Calculations with PET-OMAD-S in UPET provide the formation energy and Young's modulus of 11 crystals that contain tantalum, which are set out in the table below. The mean atomic mass requires no calculation, since it is fixed by the chemical formula alone.

```
crystal             mean atomic mass (u)  formation energy (eV/atom)  Young's modulus (GPa)
Zr2HfTa3N6 (P-62m)                  82.3                       −1.63                  383.0
TaMo3N4 (C2/m)                      65.6                       −0.76                  508.8
ZrTaVSi6 (P2)                       54.6                       −0.56                  267.2
Ta3W3B2P2 (Amm2)                   117.8                       −0.49                  291.5
Ta4BC (P4/nbm)                     124.4                       −0.38                  368.8
Ta2NbW3C5 (P1)                      96.9                       −0.32                  430.8
Ta2NbWGe8 (Pmmm)                   101.6                       −0.22                  265.8
Ta2Al5Cu (P4/mmm)                   70.0                       −0.22                  196.0
TaMo (CsCl type)                   138.4                       −0.17                  147.5
TaNbW2 (C2/c)                      160.4                       −0.03                  181.7
TaW6 (Fmmm)                        183.4                       −0.02                  283.3
```

Broadly speaking, the formation energy falls as the Young's modulus rises in this set, so that crystals with a higher Young's modulus mostly show a lower formation energy. The comparison between Ta2NbW3C5 and ZrTaVSi6 does not fit this picture. The Young's modulus of Ta2NbW3C5 is 430.8 GPa, higher than the 267.2 GPa of ZrTaVSi6, but the formation energy of Ta2NbW3C5 is higher, at −0.32 eV/atom compared with −0.56 eV/atom. Within this set, TaMo3N4 has the highest Young's modulus, at 508.8 GPa, whereas TaMo has the lowest Young's modulus, at 147.5 GPa.